### Table of band gaps for crystals that contain tellurium

The following table reports calculated band gaps for 8 crystals that contain tellurium. The calculations were made with PBE0, and VASP 6.6.1 was used throughout. Before these calculations, the structures were relaxed with a different method, PBEsol. The column of mean atomic mass is derived from the chemical formulae rather than from the calculations.

```json
[
  {"crystal": "CdTe", "structure": "zinc blende", "mean atomic mass (u)": 120.00, "band gap (eV)": 2.249},
  {"crystal": "Cd3HgTe2SeS", "structure": "P3m1", "mean atomic mass (u)": 113.01, "band gap (eV)": 1.140},
  {"crystal": "Cd3Te2Se", "structure": "Imm2", "mean atomic mass (u)": 111.90, "band gap (eV)": 2.124},
  {"crystal": "Cd4Te3S", "structure": "Pmm2", "mean atomic mass (u)": 108.06, "band gap (eV)": 2.071},
  {"crystal": "Zn3BeTe4", "structure": "R3m", "mean atomic mass (u)": 89.44, "band gap (eV)": 3.233},
  {"crystal": "K9Te3HF2", "structure": "P-3m1", "mean atomic mass (u)": 51.58, "band gap (eV)": 4.407},
  {"crystal": "K9Te3H2F", "structure": "P-3m1", "mean atomic mass (u)": 50.38, "band gap (eV)": 4.598},
  {"crystal": "Li4TeO5", "structure": "P-1", "mean atomic mass (u)": 23.54, "band gap (eV)": 5.306}
]
```

The largest band gap in the table belongs to Li4TeO5 (5.306 eV). The smallest is that of Cd3HgTe2SeS (1.140 eV). A tendency is apparent: the mean atomic mass is mostly lower in those crystals where the band gap is larger. The tendency does not hold for CdTe and Cd4Te3S. With a band gap of 2.249 eV, CdTe lies above Cd4Te3S at 2.071 eV, yet the mean atomic mass of CdTe is higher, with 120.00 u against 108.06 u. The 4 crystals that contain cadmium have a mean band gap of 1.896 eV, while the remaining crystals have a mean of 4.386 eV.